For 12 crystals that contain lead, the table gives the Young's modulus and longitudinal speed of sound as calculated with PBEsol in Quantum ESPRESSO. The mean atomic mass follows from the formula alone and is not a result of the calculations.

```
crystal           mean atomic mass (u)  Young's modulus (GPa)  longitudinal speed of sound (km/s)
Si4PbC5 (I-4)                     38.0                  362.2                               8.521
LaSnPb2 (P4/mmm)                 168.0                   68.7                               3.068
ScPb3Se4 (Pm-3m)                 122.8                   63.7                               3.434
BaPb3Te4 (Pm-3m)                 158.7                   53.1                               3.045
La3PbC (Pm-3m)                   127.2                  103.3                               3.970
BaPb3F8 (Pm-3m)                   75.9                   65.7                               3.833
Pb2TeSe (P4/mmm)                 155.2                   70.8                               3.227
Y3PbC (Pm-3m)                     97.2                  153.9                               4.920
Nb2PbO6 (P-31m)                   54.3                  112.2                               5.012
Pb2SeS (P4/mmm)                  131.4                   77.9                               3.478
SrPb3Se4 (Pm-3m)                 128.1                   69.5                               3.442
Pb2SeS (R-3m)                    131.4                   80.0                               3.498
```

The Young's modulus mostly increases along with the longitudinal speed of sound: a higher longitudinal speed of sound usually comes with a higher Young's modulus. BaPb3F8 departs from this trend: its longitudinal speed of sound is higher than that of Pb2TeSe (3.833 km/s against 3.227 km/s), yet its Young's modulus is lower (65.7 GPa against 70.8 GPa). Si4PbC5 has the highest Young's modulus in the table (362.2 GPa), and BaPb3Te4 has the lowest Young's modulus (53.1 GPa).